The volume per atom and density of 12 elemental crystals in this table come from TPSS calculations in JDFTx.

| crystal | structure | volume per atom (Å³) | density (g/cm³) |
|---|---|---|---|
| Ga | Pm-3m | 19.2 | 6.04 |
| Ti | fcc | 17.2 | 4.62 |
| Nb | fcc | 18.5 | 8.32 |
| As | R-3m | 22.6 | 5.50 |
| Zn | bcc | 14.9 | 7.30 |
| Ti | bcc | 17.0 | 4.67 |
| La | bcc | 36.4 | 6.34 |
| Al | bcc | 17.0 | 2.63 |
| Pd | bcc | 14.9 | 11.87 |
| Au | bcc | 17.5 | 18.73 |
| Pt | bcc | 15.6 | 20.78 |
| Pb | bcc | 29.7 | 11.58 |

With almost equal volume per atom (17.2 Å³ and 17.5 Å³), Ti (fcc) and Au still differ in density, at 4.62 g/cm³ and 18.73 g/cm³. No clear trend links the volume per atom to the density in these crystals. Density follows from two numbers: mean atomic mass and volume per atom. Divide the first, in u, by the second, in Å³, and multiply by 1.6605 to obtain g/cm³.